**Summary of volume per atom and density for crystals of space group Imma**

The following table gives volume per atom and density for 8 crystals of space group Imma. These are calculated values, obtained with LAMMPS 22 Jul 2025 at the rigid-ion Morse level. Mean atomic mass is included for reference. It is set by the formula and is not a calculated quantity.

| crystal | volume per atom (Å³) | density (g/cm³) | mean atomic mass (u) |
|---|---|---|---|
| BaZrO3 | 14.778 | 6.215 | 55 |
| SrZrO3 | 14.100 | 5.343 | 45 |
| BaSnO3 | 14.041 | 7.191 | 61 |
| CaZrO3 | 13.193 | 4.514 | 36 |
| MgZrO3 | 11.996 | 4.527 | 33 |
| MgZnSnO4 | 11.417 | 5.660 | 39 |
| ScZnAlO4 | 10.656 | 4.481 | 29 |
| Mg2SiO4 | 9.880 | 3.378 | 20 |

On the whole, crystals with a higher mean atomic mass also have a larger volume per atom. Compare BaSnO3 with BaZrO3: mean atomic mass 61 u against 55 u, volume per atom 14.041 Å³ against 14.778 Å³. Here the higher mean atomic mass comes with a smaller volume per atom, contrary to the tendency.